**Computed values: ionisation energy, electron affinity and band gap of films with (10-10) faces**

Here are 10 films with (10-10) faces. For each one the table gives the ionisation energy, electron affinity and band gap. These are calculated values, from PBE runs in Quantum ESPRESSO.

| crystal | crystal structure | film | ionisation energy (eV) | electron affinity (eV) | band gap (eV) |
|---|---|---|---|---|---|
| MgTe(10-10) | wurtzite | 4.0 Å | 5.8 | 2.96 | 2.9 |
| LiCl(10-10) | – | 14 Å, Cl at the surface | 7.5 | 1.71 | 5.8 |
| HgTe(10-10) | P3_121 | 14.9 Å | 5.2 | 4.30 | 0.8 |
| InSb(10-10) | wurtzite | 8.1 Å | 4.6 | 3.90 | 0.7 |
| SiGe3(10-10) | P6_3mc | 13.9 Å, H-capped | 4.4 | 3.75 | 0.6 |
| BP(10-10) | wurtzite | 16.6 Å | 4.9 | 4.45 | 0.5 |
| Si(10-10) | R-3 | 8.9 Å, H-capped | 4.7 | 3.91 | 0.8 |
| ZnSe(10-10) | – | 10 Å, Se at the surface | 5.7 | 4.06 | 1.6 |
| BN(10-10) | wurtzite | 13.3 Å | 6.5 | 2.60 | 3.9 |
| CsCdBr3(10-10) | P6_3/mmc | 13.7 Å | 5.8 | 2.80 | 3.0 |

Crystals with a larger band gap tend to have a smaller electron affinity. The rule is not strict. ZnSe(10-10) is an exception. Its band gap is larger than that of SiGe3(10-10) (1.6 eV against 0.6 eV). Yet its electron affinity is larger: 4.06 eV against 3.75 eV.